**Minimum direct gap and effective electron mass across crystals that contain selenium**

The table lists the minimum direct gap and effective electron mass of 9 crystals that contain selenium, calculated with r2SCAN in VASP. All calculations start from geometries previously relaxed with rev-vdW-DF2. The mean atomic mass requires no calculation beyond the formula and is given for reference.

```
crystal            minimum direct gap (eV)  mean atomic mass (u)  electron mass (mₑ)
ZrSn4Se2S8 (P3m1)                      1.4                 65.37                0.59
GeSn4Se8S2 (P3m1)                      0.7                 82.89                0.49
PtSnP2Se6 (C2)                         0.9                 84.96                0.56
Ge2SnTeSe2 (P3m1)                      0.5                 91.59                0.33
Mo2Te3Se (P-6m2)                       0.6                108.95                0.67
W2TeSe3 (P3m1)                         1.2                122.03                0.49
SnPb2TeSe2 (P3m1)                      0.5                136.44                0.14
Pb4TeSeS2 (Pmm2)                       0.6                137.44                0.29
PbSe (Cmcm)                            1.1                143.09                0.15
```

In general, the effective electron mass is smaller where the mean atomic mass is higher, although the trend is not strict. Mo2Te3Se and GeSn4Se8S2 run against this tendency. The mean atomic mass of Mo2Te3Se is higher (108.95 u against 82.89 u), yet its effective electron mass is larger (0.67 mₑ against 0.49 mₑ). The effective electron mass ranges from 0.14 mₑ for SnPb2TeSe2 to 0.67 mₑ for Mo2Te3Se. Averaged over the 3 crystals that contain lead, the effective electron mass is 0.19 mₑ. For the remaining crystals the mean is 0.52 mₑ.

Calculations of this kind do not establish whether all of these crystals can be made, and some of them exist only on paper.